Fermi velocity, lattice parameter a and density of crystals of space group I4/mmm

The following table brings together 12 crystals of space group I4/mmm, with Fermi velocity, lattice parameter a and density for each, as calculated with LDA in the program ABINIT.

| crystal | mean Fermi velocity (×10⁵ m/s) | a (Å) | density (g/cm³) |
|---|---|---|---|
| Ni2Si | 6.78 | 3.581 | 6.9 |
| HfPd2 | 4.42 | 3.342 | 13.7 |
| TiSi2 | 4.28 | 3.146 | 4.2 |
| BePd2 | 8.17 | 2.717 | 10.4 |
| WP2 | 6.96 | 3.192 | 10.3 |
| AlAu2 | 11.58 | 3.298 | 14.8 |
| WGe2 | 4.70 | 3.281 | 12.5 |
| ZrH2 | 4.58 | 3.499 | 5.9 |
| Au2Sn | 11.44 | 3.673 | 15.0 |
| ZrPd2 | 4.18 | 3.389 | 10.3 |
| Pt2Si | 10.69 | 3.903 | 15.4 |
| InAu2 | 11.11 | 3.602 | 15.5 |

There is a general trend linking the two properties. Crystals whose Fermi velocity is higher mostly have a density that is higher too. The trend does not always hold. WP2 has a higher Fermi velocity than HfPd2 (6.96 ×10⁵ m/s against 4.42 ×10⁵ m/s), yet its density is lower: 10.3 g/cm³ compared with 13.7 g/cm³. The highest Fermi velocity in the table belongs to AlAu2, at 11.58 ×10⁵ m/s, while ZrPd2 sits at the other end with 4.18 ×10⁵ m/s.

It is typical for LDA to give slightly smaller volumes than measured, and the densities are correspondingly a little too high.